Crystals that contain aluminium with their calculated density and mean nearest-neighbour distance

This table gives calculated density and mean nearest-neighbour distance for 7 crystals that contain aluminium. The method is PET-OMat-S, and the calculations were done in UPET 0.3.1.

<table>
<tr><th>crystal</th><th>structure</th><th>density (g/cm³)</th><th>mean nearest-neighbour distance (Å)</th></tr>
<tr><td>KAl2TlF8</td><td>Cmmm</td><td>4.381</td><td>2.003</td></tr>
<tr><td>AlIn3N4</td><td>R-3m</td><td>7.465</td><td>2.258</td></tr>
<tr><td>SrAlGaS4</td><td>P4/nbm</td><td>3.051</td><td>2.404</td></tr>
<tr><td>Al3SbP2</td><td>Imm2</td><td>3.109</td><td>2.431</td></tr>
<tr><td>AlGa2InAs4</td><td>Amm2</td><td>4.792</td><td>2.508</td></tr>
<tr><td>Al2InAs3</td><td>I-4m2</td><td>4.289</td><td>2.520</td></tr>
<tr><td>Al4FeOs</td><td>Pmc2_1</td><td>7.172</td><td>2.541</td></tr>
</table>

The density does not follow the mean nearest-neighbour distance in any consistent way here. With 2.520 Å and 2.541 Å, Al2InAs3 and Al4FeOs have almost equal mean nearest-neighbour distances. Their densities, 4.289 g/cm³ and 7.172 g/cm³, are clearly apart. Among these crystals, Al4FeOs has the largest mean nearest-neighbour distance (2.541 Å) and KAl2TlF8 the smallest mean nearest-neighbour distance (2.003 Å).